I ran PBE calculations in VASP on 9 crystals of space group Fd-3m that contain cobalt, and the table below collects their volume per atom and maximum atomic spin moment. The mean atomic mass is not a calculated result. It follows directly from the formula.

| crystal | volume per atom (Å³) | mean atomic mass (u) | max. spin moment of an atom (μB) |
|---|---|---|---|
| V4Co2C | 11.47 | 47.66 | 0.45 |
| Fe2Co4W6B | 12.54 | 112.41 | 0.00 |
| Cd8Co4C | 16.91 | 88.23 | 0.42 |
| Co2Ni4W6B | 12.63 | 112.81 | 0.48 |
| Nb4Co2C | 14.33 | 71.64 | 0.73 |
| Zr3AlCo2 | 16.96 | 69.75 | 0.00 |
| Co4Ni2Mo6C | 12.32 | 72.37 | 0.00 |
| Co4Ni2Mo6B | 12.47 | 72.28 | 0.00 |
| Ta4Co2C | 14.14 | 121.95 | 0.65 |

I see no consistent direction for the maximum atomic spin moment in the series V4Co2C 0.45 μB, Nb4Co2C 0.73 μB, Ta4Co2C 0.65 μB, where one element moves down its group. The volume per atom does not follow the maximum atomic spin moment in any clear way here. The 5 crystals that contain carbon have a mean maximum atomic spin moment of 0.45 μB. The others average 0.12 μB.